Density, minimum direct gap and mean nearest-neighbour distance calculated for crystals of space group R-3m

Using GPAW, the density, minimum direct gap and mean nearest-neighbour distance were calculated at the PBE level for 18 crystals of space group R-3m, and the values are summarised in the following table.

| crystal | density (g/cm³) | minimum direct gap (eV) | mean nearest-neighbour distance (Å) |
|---|---|---|---|
| HgPbS2 | 8.1 | 0.877 | 2.86 |
| SnPbTe2 | 7.1 | 0.396 | 3.22 |
| MgPbSe2 | 6.4 | 0.896 | 2.87 |
| Ba2HgB2O6 | 6.1 | 1.555 | 1.75 |
| Ag2ICl | 6.1 | 0.621 | 2.92 |
| YOF | 5.2 | 5.017 | 2.32 |
| KBiS2 | 4.7 | 1.742 | 2.96 |
| Rb2Sn2O3 | 4.4 | 1.228 | 2.37 |
| NaYSe2 | 4.3 | 2.790 | 2.92 |
| Cs2IF | 4.1 | 3.580 | 3.35 |
| BaCaF4 | 4.1 | 6.545 | 2.45 |
| Cs2ZrZn3F12 | 4.0 | 3.781 | 2.13 |
| K2Sn2O3 | 3.9 | 1.235 | 2.34 |
| NaInCl4 | 3.1 | 2.213 | 2.68 |
| K4HgAs2 | 3.1 | 0.765 | 3.03 |
| Mg4SiGe | 2.5 | 0.882 | 2.76 |
| Li4CdP2 | 2.5 | 1.396 | 2.50 |
| Li4PCl | 1.4 | 0.802 | 2.46 |

- For the crystals in the table, the mean nearest-neighbour distance and the density appear to be unrelated.
- Separating the table into the 3 crystals that contain lead and the others gives mean densities of 7.2 g/cm³ and 4.0 g/cm³ respectively.
- The highest density in the table is that of HgPbS2 (8.1 g/cm³), and the lowest is that of Li4PCl (1.4 g/cm³).
- With mean nearest-neighbour distances of 2.45 Å and 2.46 Å, BaCaF4 and Li4PCl are nearly matched, but the density of BaCaF4 is 4.1 g/cm³ and that of Li4PCl is 1.4 g/cm³.